Here I collect 10 crystals of four elements and give their formation energy, band gap and mean nearest-neighbour distance, each calculated with LDA using the unnamed plane-wave code.

```json
[
  {"crystal": "CdPbSeS (I-4m2)", "formation energy (eV/atom)": -0.49, "band gap (eV)": 0.000, "mean nearest-neighbour distance (Å)": 2.795},
  {"crystal": "Re3MoTe4S4 (R3m)", "formation energy (eV/atom)": -0.56, "band gap (eV)": 0.000, "mean nearest-neighbour distance (Å)": 2.470},
  {"crystal": "NbPtSe2S2 (P2/m)", "formation energy (eV/atom)": -0.59, "band gap (eV)": 0.000, "mean nearest-neighbour distance (Å)": 2.447},
  {"crystal": "Hf2Si3Sn2C3 (R3m)", "formation energy (eV/atom)": 0.25, "band gap (eV)": 0.000, "mean nearest-neighbour distance (Å)": 2.162},
  {"crystal": "Ca2HfSnO6 (C2/m)", "formation energy (eV/atom)": -3.14, "band gap (eV)": 4.144, "mean nearest-neighbour distance (Å)": 2.090},
  {"crystal": "Sr2TiRuO6 (P4/mmm)", "formation energy (eV/atom)": -2.88, "band gap (eV)": 0.000, "mean nearest-neighbour distance (Å)": 2.073},
  {"crystal": "SiGe2SnO8 (C2/m)", "formation energy (eV/atom)": -2.24, "band gap (eV)": 2.165, "mean nearest-neighbour distance (Å)": 1.829},
  {"crystal": "ZnGa2SiO6 (I4/m)", "formation energy (eV/atom)": -1.87, "band gap (eV)": 1.035, "mean nearest-neighbour distance (Å)": 1.786},
  {"crystal": "ThHfSi2O8 (I-4m2)", "formation energy (eV/atom)": -3.56, "band gap (eV)": 4.681, "mean nearest-neighbour distance (Å)": 1.728},
  {"crystal": "Si3GeN4O2 (P1)", "formation energy (eV/atom)": -1.68, "band gap (eV)": 4.329, "mean nearest-neighbour distance (Å)": 1.671}
]
```

A larger band gap usually goes with a smaller mean nearest-neighbour distance here. The tendency does not hold for Ca2HfSnO6 and ZnGa2SiO6. The band gap of Ca2HfSnO6 is 4.144 eV and that of ZnGa2SiO6 is 1.035 eV, but the mean nearest-neighbour distance of Ca2HfSnO6, 2.090 Å, is larger than the 1.786 Å of ZnGa2SiO6. As a rule, LDA gives band gaps that are smaller than measured ones.